Point defects in crystals that contain antimony: change in volume per atom and distance to the site's neighbours

For 13 point defects in crystals that contain antimony I calculated the change in volume per atom and distance to the site's neighbours with MACE-MPA-0, running the calculations in MACE 0.3.16. The table lists the results.

| crystal | crystal structure | defect | change in volume (%) | mean distance to neighbours (Å) |
|---|---|---|---|---|
| InSb | wurtzite | P-doped, cell of 36 atoms | -1.731 | 2.6324 |
| Cu3SbSe4 | I-42m | W-doped, cell of 32 atoms | -1.435 | 2.4062 |
| AlIn5Sb4N2 | Pm | 10% Ge | -0.780 | 1.9245 |
| GaSb | zinc blende | Se-doped, cell of 32 atoms | -0.609 | 2.6396 |
| In4Sb3N | P-4m2 | 25% Cd | -0.287 | 2.3633 |
| In2SbP | R3m | 14.3% Si | -0.084 | 2.6139 |
| Al5Sb2P3 | I-4m2 | 10% Zn | 0.260 | 2.4400 |
| VCoSb | half-Heusler | Mo-doped, cell of 24 atoms | 0.272 | 2.5010 |
| TiCoSb | R3m | Sn-doped, −2% biaxial strain in the (111) plane, cell of 24 atoms | 0.300 | 2.5629 |
| CsHgSb | P6_3/mmc | 12.5% Sn | 0.334 | 2.7990 |
| Al2GaIn2Sb5 | Imm2 | 10% Sn | 0.533 | 2.7057 |
| Hf3Sb | P6_3/mmc | Pb-doped, cell of 24 atoms | 0.797 | 3.1461 |
| GaIn3Sb3P | Pmm2 | Sn-doped, cell of 32 atoms | 1.460 | 2.8702 |

As a rule, the change in volume per atom is larger where the distance to the site's neighbours is larger, though not in every case. P-doped InSb has a larger distance to the site's neighbours than In4Sb3N with 25% Cd (2.6324 Å against 2.3633 Å), yet its change in volume per atom is smaller (-1.731 % against -0.287 %). Averaged over the 3 crystals that contain aluminium, the distance to the site's neighbours is 2.3567 Å. For the rest it is 2.6535 Å. Of all the crystals here, Pb-doped Hf3Sb has the largest distance to the site's neighbours (3.1461 Å) and AlIn5Sb4N2 with 10% Ge the smallest distance to the site's neighbours (1.9245 Å).